The table below gives the minimum direct gap and mean nearest-neighbour distance of 7 crystals that contain bismuth. All values were calculated with RPBE+D3 in VASP 6.6.1.

```
crystal             minimum direct gap (eV)  mean nearest-neighbour distance (Å)
CaLiBi (P4/nmm)                       0.811                                 3.03
BiSbTe2Se (R3m)                       0.478                                 3.00
BiSbTeSe2 (R3m)                       0.535                                 2.93
Ag3Bi2SbS6 (P-3m1)                    0.836                                 2.80
BiIO (P4/nmm)                         1.785                                 2.73
BiBrO (P4/nmm)                        2.348                                 2.65
BiClO (P4/nmm)                        2.943                                 2.60
```

On the whole, a larger minimum direct gap goes together with a smaller mean nearest-neighbour distance in this table. Compare CaLiBi with BiSbTe2Se. The minimum direct gap of CaLiBi is larger (0.811 eV against 0.478 eV), while its mean nearest-neighbour distance is larger (3.03 Å against 3.00 Å), contrary to the tendency. Of the crystals in the table, CaLiBi has the largest mean nearest-neighbour distance (3.03 Å) and BiClO the smallest (2.60 Å). The mean nearest-neighbour distance rises throughout the series BiClO 2.60 Å, BiBrO 2.65 Å, BiIO 2.73 Å, in which one element is taken from one row further down the same group each time.